### Point defects in crystals that contain zinc, with calculated change in volume per atom and distance to the site's neighbours

This table gives the change in volume per atom and distance to the site's neighbours of 14 point defects in crystals that contain zinc. The values come from r2SCAN calculations run in VASP 6.6.1.

```
crystal     crystal structure                                           defect  change in volume (%)  mean distance to neighbours (Å)
HfZn2             cubic Laves                                           25% Ta                 -2.38                           3.0099
Zn2Cd3Te5                Imm2                                           10% Cl                  1.45                           2.8669
ZnCd4Se2S3                R3m                       Cl-doped, cell of 30 atoms                  2.18                           2.7878
ZnSnSb2                 I-42d                                           10% Ag                  0.20                           2.6902
MgZnCd2S4                  Pm                                         6.25% Cl                  1.71                           2.6782
ZnS                      P3m1                                         12.5% Cl                  4.06                           2.6719
CaZn2Sb2                P-3m1                       Sn-doped, cell of 30 atoms                 -0.23                           2.6597
ZnTe                    I-4m2  25% Cl, +1.2% biaxial strain in the (001) plane                 -1.46                           2.6281
Zn2Cd4Se5S               P3m1                       Mg-doped, cell of 36 atoms                  0.76                           2.6007
Zn5Se2S3                  R3m                                          16.7% P                  0.17                           2.3685
ZnIn4CdO8               F-43m                        N-doped, cell of 28 atoms                  0.48                           2.2069
MgZn4O5                   R3m                                           25% Ga                  2.75                           1.9682
Zn2Sn3O8               P6_3mc                       Ga-doped, cell of 26 atoms                  1.46                           1.9471
Zn3CdO4                    Pm                       Ga-doped, cell of 32 atoms                  0.35                           1.8735
```

In this table, the distance to the site's neighbours does not follow the change in volume per atom in any clear way. Split the table by whether the crystals contain oxygen. The 4 that do have a mean distance to the site's neighbours of 1.9989 Å. The others average 2.6962 Å. The distance to the site's neighbours ranges from 1.8735 Å for Ga-doped Zn3CdO4 to 3.0099 Å for HfZn2 with 25% Ta. Zn2Cd3Te5 with 10% Cl and Ga-doped Zn2Sn3O8 agree closely in change in volume per atom, with 1.45 % and 1.46 %. They differ clearly in distance to the site's neighbours, with 2.8669 Å and 1.9471 Å.